### Band gaps computed for crystals that contain chlorine

We calculated the band gaps of 13 crystals that contain chlorine with G0W0@PBEsol, using VASP. The results are listed below. Before the calculations, each structure was relaxed using PBEsol. The mean atomic mass was obtained from the formula and is not an output of the runs.

| crystal | structure | band gap (eV) | mean atomic mass (u) |
|---|---|---|---|
| Cs2TiCl6 | Fm-3m | 4.96 | 58.49 |
| BaCSNCl | P2_1/m | 6.27 | 46.17 |
| CsRbClF | P4/mmm | 7.48 | 68.21 |
| CaClF | P4/nmm | 8.91 | 31.51 |
| BaClF | P4/nmm | 7.92 | 63.93 |
| AgCl | rock salt | 2.08 | 71.66 |
| Mg2PCl | R3m | 1.16 | 28.76 |
| LaClO | P4/nmm | 6.54 | 63.45 |
| NaCl | rock salt | 8.00 | 29.22 |
| GaCuCl4 | Cmmm | 1.05 | 45.84 |
| CsHClF | Ima2 | 8.19 | 47.09 |
| SrClF | P4/nmm | 8.63 | 47.36 |
| Cu3TeS3Cl | R3m | 1.20 | 56.23 |

In this table the mean atomic mass and the band gap show no clear relation. The band gap decreases at every step of the series CaClF 8.91 eV, SrClF 8.63 eV, BaClF 7.92 eV, where only one element changes down a group.